### Computed elastic constant C13, Poisson's ratio and mean nearest-neighbour distance for a set of crystals of space group P-3m1

We compute the elastic constant C13, Poisson's ratio and mean nearest-neighbour distance of 8 crystals of space group P-3m1 with PET-OMat-S, using UPET 0.3.1, and collect the results in the table below.

```
crystal      C13 (GPa)  Poisson's ratio  mean nearest-neighbour distance (Å)
AuPd5Sn6         87.11             0.40                                2.777
CuAgSb2          45.35             0.38                                2.748
Co2RuSi6        131.99             0.34                                2.319
Ni3CuAu2Sn6      65.76             0.32                                2.614
CoCu             93.61             0.32                                2.460
MgZn2Se2S        37.14             0.27                                2.650
HfTi2C3         138.99             0.23                                2.212
VCrAs2          105.13             0.19                                2.506
```

- Of all entries, AuPd5Sn6 shows the largest mean nearest-neighbour distance, at 2.777 Å, while HfTi2C3 shows the smallest mean nearest-neighbour distance, at 2.212 Å.
- The elastic constant C13 and the mean nearest-neighbour distance run in opposite directions: where the elastic constant C13 is higher, the mean nearest-neighbour distance is usually smaller.
- Compared with MgZn2Se2S, AuPd5Sn6 has a higher elastic constant C13 (87.11 GPa against 37.14 GPa), yet a larger mean nearest-neighbour distance (2.777 Å against 2.650 Å), contrary to the trend.